For this report I calculated the cohesive energies of 7 crystals that contain lithium, using r2SCAN in VASP, and the results are gathered in the table below. It should be said that the mean atomic mass is taken from the formula and is not an output of the calculations.

```
crystal  structure  cohesive energy (eV/atom)  mean atomic mass (u)
LiAlTe2       P3m1                      3.135                  72.3
LiAlO2       I-42d                      5.648                  16.5
LiGaO2         R3m                      4.499                  27.2
Li3As        Fm-3m                      2.700                  23.9
LiAlO2        R-3m                      5.679                  16.5
LiAlS2       I-42d                      4.248                  24.5
Li3Sb       I4/mmm                      2.555                  35.6
```

- In most cases a higher cohesive energy goes with a lower mean atomic mass.
- LiGaO2 and Li3As are a case where the tendency fails, since LiGaO2 has the higher cohesive energy (4.499 eV/atom compared with 2.700 eV/atom) but a mean atomic mass that is higher (27.2 u compared with 23.9 u).
- LiAlO2 (R-3m) comes out with the highest cohesive energy in the table, 5.679 eV/atom, whilst Li3Sb has the lowest cohesive energy, 2.555 eV/atom.